Below we give the mean nearest-neighbour distance and density for 13 crystals that contain gold, as calculated with PBEsol in Quantum ESPRESSO. The mean atomic mass does not come from the calculations but follows directly from the formula.

```
crystal	structure	mean nearest-neighbour distance (Å)	mean atomic mass (u)	density (g/cm³)
Au3SbO4	P-43n	2.110	97.1	10.855
AgAu2N	P4/mmm	2.114	129.0	11.239
Sr2CrAuO4	P4/mmm	2.202	61.0	7.161
Au2SiP2	Cmcm	2.284	96.8	8.398
Ni2AuSn	Heusler	2.642	108.3	12.662
AuPt	Pm	2.785	196.0	20.464
AuPdSn8	C222	2.795	125.3	8.626
Ag2AuPd	Pmm2	2.802	129.8	13.357
LiCdAu6	P4/mmm	2.828	162.6	16.208
In6Au2Sn	P-3m1	2.850	133.5	8.739
BaAu2	P6/mmm	2.991	177.1	10.811
Y2AgAu	Heusler	3.085	120.7	8.868
Ca2AuAs	Heusler	3.092	88.0	6.420
```

Of all entries, AuPt shows the highest density, at 20.464 g/cm³, while Ca2AuAs shows the lowest density, at 6.420 g/cm³. The density and the mean atomic mass follow a common trend: where the density is higher, the mean atomic mass is usually higher too. The trend does not hold for Ni2AuSn and In6Au2Sn. Although the density of Ni2AuSn is higher (12.662 g/cm³ against 8.739 g/cm³), its mean atomic mass is lower (108.3 u against 133.5 u). In6Au2Sn contains heavier atoms than Ni2AuSn yet has the lower density. The reason is the space each atom occupies, 25.4 Å³ for In6Au2Sn against 14.2 Å³ for Ni2AuSn, because density is the mean atomic mass divided by this volume.